### Calculated values of maximum zone-centre phonon frequency without LO shift and minimum direct gap for crystals of three elements

For 10 crystals of three elements, the maximum zone-centre phonon frequency without LO shift and minimum direct gap were calculated with rev-vdW-DF2, using CP2K. The results are collected in the following table.

```
crystal         max. phonon at Γ, no LO shift (cm⁻¹)  minimum direct gap (eV)
CaBrCl (Cmmm)                                    236                     4.66
PbBrCl (Cmmm)                                    213                     2.86
TiGeO3 (R-3)                                     663                     1.78
ScInN2 (P3m1)                                    557                     1.35
Zn2SeS (P-4m2)                                   280                     1.34
ZnCd3S4 (P3m1)                                   315                     1.02
SrP2C (R-3m)                                    1257                     0.93
GaCuS2 (I-42d)                                   340                     0.45
GeSnS2 (R3m)                                     237                     0.34
GeSnSe2 (R3m)                                    170                     0.32
```

No clear relation between the minimum direct gap and the maximum zone-centre phonon frequency without LO shift appeared in this table. The minimum direct gap ranged from 0.32 eV for GeSnSe2 to 4.66 eV for CaBrCl. The 4 crystals that contain sulfur had a mean minimum direct gap of 0.79 eV, the others one of 1.98 eV.